This table contains 7 films that contain cobalt. For each, the density of states near the Fermi level and maximum atomic spin moment were calculated with revPBE in GPAW 26.7.0. Structural relaxation was done in advance, with PBEsol.

| crystal | crystal structure | film | DOS within 0.2 eV of the Fermi level (states/eV per atom) | max. spin moment of an atom (μB) |
|---|---|---|---|---|
| Fe3CoB4(001) | – | 8 Å, Co at the surface | 0.7 | 1.80 |
| Fe4Co(100) | – | 11 Å, Fe at the surface | 0.8 | 2.73 |
| Fe2Co5(100) | C2/m | 4.1 Å | 0.9 | 2.76 |
| CoCu3(111) | Cu3Au type | 4.1 Å | 1.0 | 1.58 |
| Co3Cu(100) | I4/mmm | 7.0 Å | 1.1 | 1.78 |
| FeCo3(11-20) | P-6m2 | 3.7 Å | 1.1 | 2.85 |
| CoPt(110) | P4/mmm | 3.8 Å | 1.4 | 2.02 |

In the table, the density of states near the Fermi level of CoPt(110) (1.4 states/eV per atom) is the highest, and that of Fe3CoB4(001) (0.7 states/eV per atom) the lowest. No consistent trend connects the maximum atomic spin moment with the density of states near the Fermi level here. The maximum atomic spin moment of Fe3CoB4(001), 1.80 μB, is close to that of Co3Cu(100), 1.78 μB. Their densities of states near the Fermi level differ clearly: 0.7 states/eV per atom against 1.1 states/eV per atom. A mean density of states near the Fermi level of 0.9 states/eV per atom is found for the 4 crystals that contain iron, compared with 1.2 states/eV per atom for the rest.